Crystals that contain mercury: elastic constant C11 and minimum direct gap

We calculate the elastic constant C11 and minimum direct gap of 11 crystals that contain mercury with r2SCAN in the unnamed plane-wave code and collect the values in the table below. Unlike the other columns, the mean atomic mass follows directly from the formula.

| crystal | structure | C11 (GPa) | minimum direct gap (eV) | mean atomic mass (u) |
|---|---|---|---|---|
| HgPbTeSe | P3m1 | 43 | 0.6 | 154 |
| Al2HgTe4 | P-42m | 52 | 1.2 | 109 |
| Ag2HgSiTe4 | I-42m | 57 | 0.2 | 119 |
| MgHgTe2 | R3m | 62 | 0.6 | 120 |
| HgZnTe2 | R3m | 71 | 0.4 | 130 |
| Zn2HgTe3 | P6_3mc | 71 | 0.7 | 119 |
| BeCdHgSe3 | P3m1 | 72 | 0.6 | 93 |
| Cu2HgSiTe4 | I-42m | 75 | 0.3 | 108 |
| CdHgTeS | P-4m2 | 75 | 0.1 | 118 |
| MgCdHgSe3 | P3m1 | 76 | 0.7 | 96 |
| Cd5HgSe3S3 | P3m1 | 82 | 0.6 | 91 |

In most pairs of crystals, the one with the higher elastic constant C11 has the lower mean atomic mass. HgZnTe2 breaks the pattern relative to Al2HgTe4. Its elastic constant C11 is higher (71 GPa against 52 GPa), and still its mean atomic mass is higher (130 u against 109 u). Nearly equal elastic constants C11, 71 GPa for HgZnTe2 and 72 GPa for BeCdHgSe3, come with mean atomic masses that differ clearly, 130 u and 93 u. Cd5HgSe3S3 has the highest elastic constant C11 in the table, 82 GPa, and HgPbTeSe the lowest, 43 GPa.